# Electron affinity and surface energy of films with (110) faces that contain nitrogen

Here are calculated values for 6 films with (110) faces that contain nitrogen, covering electron affinity and surface energy, obtained with PBEsol using VASP.

```
crystal        crystal structure    film  electron affinity (eV)  surface energy (J/m²)
Ca2AuN(110)                 Cmcm   6.8 Å                     2.4                  1.082
BaLi4N2(110)            I4_1/amd   6.8 Å                     1.9                  1.097
LiZnN(110)          half-Heusler   8.6 Å                     3.2                  1.174
GaN(110)             zinc blende  15.9 Å                     4.3                  1.951
Si2N2O(110)               Cmc2_1  14.1 Å                     3.0                  1.952
Sc3In2N5(110)               C2/m   9.1 Å                     3.3                  2.268
```

On the whole, a larger electron affinity goes along with a higher surface energy in this set. One pair that goes against the trend is Ca2AuN(110) and BaLi4N2(110). The electron affinity is 2.4 eV for Ca2AuN(110) and 1.9 eV for BaLi4N2(110), while the surface energy is 1.082 J/m² and 1.097 J/m², so the surface energy of Ca2AuN(110) is lower despite its larger electron affinity.